The table below gives maximum zone-centre phonon frequency without LO shift and phonon-limited resistivity at 300 K for 7 crystals of two elements, calculated with PBEsol using the unnamed plane-wave code.

| crystal | structure | max. phonon at Γ, no LO shift (cm⁻¹) | resistivity from phonons at 300 K (μΩ cm) |
|---|---|---|---|
| HfZn2 | cubic Laves | 287.02 | 68.90 |
| Ti4O | Pm-3m | 584.53 | 25.55 |
| Ga2Pt | antifluorite | 170.00 | 11.09 |
| Al7Pt | Fm-3m | 372.93 | 10.68 |
| IrO2 | rutile | 750.36 | 7.98 |
| PtRh2 | Immm | 198.68 | 5.84 |
| CuAu | P4/mmm | 202.45 | 3.22 |

IrO2 has the highest maximum zone-centre phonon frequency without LO shift in the table, at 750.36 cm⁻¹. The lowest maximum zone-centre phonon frequency without LO shift belongs to Ga2Pt, at 170.00 cm⁻¹. We see no clear connection between the phonon-limited resistivity at 300 K and the maximum zone-centre phonon frequency without LO shift of these crystals. The 3 crystals that contain platinum have a mean maximum zone-centre phonon frequency without LO shift of 247.20 cm⁻¹. The others have a mean of 456.09 cm⁻¹.